# Density of states near the Fermi level and maximum atomic spin moment of point defects in crystals that contain manganese

Take 11 point defects in crystals that contain manganese. Their density of states near the Fermi level and maximum atomic spin moment, as listed below, were obtained from PBE calculations in Quantum ESPRESSO 7.5.

| crystal | crystal structure | defect | DOS within 0.4 eV of the Fermi level (states/eV per atom) | max. spin moment of an atom (μB) |
|---|---|---|---|---|
| Mn | fcc | Mn vacancy, cell of 26 atoms | 1.55 | 0.5 |
| MnS2 | Pa-3 | 12.5% Fe | 0.52 | 1.1 |
| CsMn2P2 | I4/mmm | 10% Cu | 0.69 | 2.1 |
| LaMn2Ge2 | I4/mmm | Ge vacancy, cell of 24 atoms | 0.85 | 2.8 |
| MnSn2 | I4/mcm | 25% Mo | 0.67 | 2.9 |
| MnCo4Ni3 | P-4m2 | 16.7% Cu | 1.13 | 3.0 |
| Mg2Mn2N | P4/mmm | Mn vacancy (10-fold site), cell of 29 atoms | 0.66 | 3.0 |
| Mn3Al3Ir2 | P-6m2 | 8.33% Zn | 0.52 | 3.4 |
| MnNiSb | half-Heusler | Ni vacancy, cell of 23 atoms | 0.35 | 3.7 |
| MnPdAs | P-62m | Mn-on-As antisite (next to 6 Mn and 3 Pd), cell of 27 atoms | 0.63 | 3.7 |
| MnAuSn | half-Heusler | Sn vacancy, cell of 23 atoms | 0.37 | 4.1 |

Now compare the density of states near the Fermi level with the maximum atomic spin moment. Crystals whose density of states near the Fermi level is higher mostly have a smaller maximum atomic spin moment. This is a tendency, not a strict rule. Compare MnCo4Ni3 with 16.7% Cu with MnS2 with 12.5% Fe. The density of states near the Fermi level is 1.13 states/eV per atom for MnCo4Ni3 with 16.7% Cu and 0.52 states/eV per atom for MnS2 with 12.5% Fe. The maximum atomic spin moment is 3.0 μB for MnCo4Ni3 with 16.7% Cu and 1.1 μB for MnS2 with 12.5% Fe. So here the trend breaks, since the maximum atomic spin moment of MnCo4Ni3 with 16.7% Cu is larger.